Computed elastic constant C12 and volume per atom for crystals of two elements

Below are PET-MAD-S 1.6 values of elastic constant C12 and volume per atom for 19 crystals of two elements, all calculated with UPET 0.3.1.

```
crystal	structure	C12 (GPa)	volume per atom (Å³)
TlCl	rock salt	9	33.35
CaHg5	F-43m	37	26.76
MgSe	wurtzite	38	26.39
YP	rock salt	21	23.01
Si3P4	P31c	45	20.66
Hf2Rh	I4/mcm	132	19.23
Zn2Au	antifluorite	82	18.48
Al3In	I4/mmm	73	18.25
TaNb3	Fm-3m	99	18.22
CuS	zinc blende	84	17.23
Sn3N4	P31c	90	16.98
TaP	I4_1md	128	15.68
BeS	zinc blende	65	14.43
TiCu	R-3m	124	14.07
TiC	zinc blende	142	13.11
RuSi	CsCl type	124	12.37
AlCu3	Cu3Au type	110	12.11
TaB2	P6/mmm	106	9.12
SiO2	P4_2/mnm	176	7.79
```

Crystals with a larger volume per atom tend to have a lower elastic constant C12. Compared with BeS, Hf2Rh has a larger volume per atom (19.23 Å³ versus 14.43 Å³) and yet a higher elastic constant C12 (132 GPa versus 65 GPa). Of all entries, TlCl has the largest volume per atom, at 33.35 Å³, and SiO2 the smallest volume per atom, at 7.79 Å³.